### Crystals with the rock-salt structure that contain fluorine, with calculated band gap and mean nearest-neighbour distance

The table below gives band gap and mean nearest-neighbour distance for 6 crystals with the rock-salt structure that contain fluorine, calculated with optB88-vdW using CP2K 2026.2. Keep in mind that the mean atomic mass is fixed by the formula alone and is not a calculated result.

```
crystal	band gap (eV)	mean atomic mass (u)	mean nearest-neighbour distance (Å)
AuF	0.00	108	2.512
AgF	0.00	63	2.488
CsF	5.34	76	3.025
KF	6.27	29	2.664
NaF	6.36	21	2.318
LiF	9.04	13	2.025
```

The mean atomic mass and the band gap mostly move in opposite directions: a higher mean atomic mass usually comes with a smaller band gap. Compare CsF with AgF. Although CsF has the higher mean atomic mass (76 u, against 63 u), its band gap of 5.34 eV is larger than the 0.00 eV of AgF. Moving one element down a group of the periodic table while keeping the rest fixed gives LiF 9.04 eV, NaF 6.36 eV, KF 6.27 eV. The band gap drops at every step.